Work function and density of states near the Fermi level calculated for films with (010) faces that contain silicon

Here the work function and density of states near the Fermi level of 10 films with (010) faces that contain silicon are shown. Each value was calculated in CP2K 2026.2, with optB88-vdW as the method. Before these calculations, the crystal structures had been relaxed with PBEsol.

```
crystal          crystal structure    film  work function (eV)  DOS within 0.2 eV of the Fermi level (states/eV per atom)
TaIrSi(010)                   Pnma   7.6 Å                5.15                                                      0.656
TiIrSi2(010)                Pmc2_1   4.6 Å                5.01                                                      0.720
Pt2SiGe(010)                P2_1/m   5.5 Å                4.95                                                      0.470
TiVSi4(010)                   Amm2   6.9 Å                4.80                                                      0.529
TiPdSi2(010)                Pmc2_1   9.5 Å                4.77                                                      0.542
ZrTiSi4(010)                  Amm2   5.4 Å                4.63                                                      0.804
Si2GeC(010)                     Cm   8.6 Å                4.57                                                      0.142
SrHfRu4Si4(010)               C2/m   6.2 Å                4.40                                                      0.635
HfTaSi(010)                   Pnma   7.2 Å                4.08                                                      0.792
Zr2SiGe(010)                Pmn2_1  21.0 Å                3.01                                                      0.420
```

A clear link between work function and density of states near the Fermi level is not apparent in this set of crystals. The table can be split into the 3 crystals that contain germanium and the rest. The mean density of states near the Fermi level is 0.344 states/eV per atom for the first group and 0.668 states/eV per atom for the second.